Here are 8 point defects in crystals that contain zinc with their maximum atomic spin moment and gap between filled and empty levels. The values come from PW91 calculations run in GPAW. Structural relaxation was done separately, with PBEsol, before any of these values were calculated.

```
crystal    crystal structure                                                                 defect  max. spin moment of an atom (μB)  gap between filled and empty levels (eV)
ZnGa2O4               spinel                                             Au-doped, cell of 28 atoms                             0.467                                     0.000
ZnSnO3                  C2/m                                                                16.7% N                             0.282                                     0.165
Zn2Sn3O8              P6_3mc                             Zn vacancy (4-fold site), cell of 25 atoms                             0.264                                     0.072
Zn2SeS                   R3m                                             Sb-doped, cell of 28 atoms                             0.255                                     0.268
ZnBe3O4                I-42m  Zn vacancy, +0.5% biaxial strain in the (001) plane, cell of 39 atoms                             0.218                                     0.000
Na2Zn2S3              P2_1/c                                             Pb-doped, cell of 28 atoms                             0.179                                     0.334
ZnCdSn2O6                 R3                                           Cd vacancy, cell of 39 atoms                             0.109                                     0.000
ZnCu2GeS4              I-42m                                           Ge vacancy, cell of 31 atoms                             0.000                                     0.000
```

Averaged over the 3 crystals that contain sulfur, the gap between filled and empty levels is 0.201 eV, compared with 0.047 eV for the others. Comparing the gap between filled and empty levels with the maximum atomic spin moment across the table, there is no clear pattern.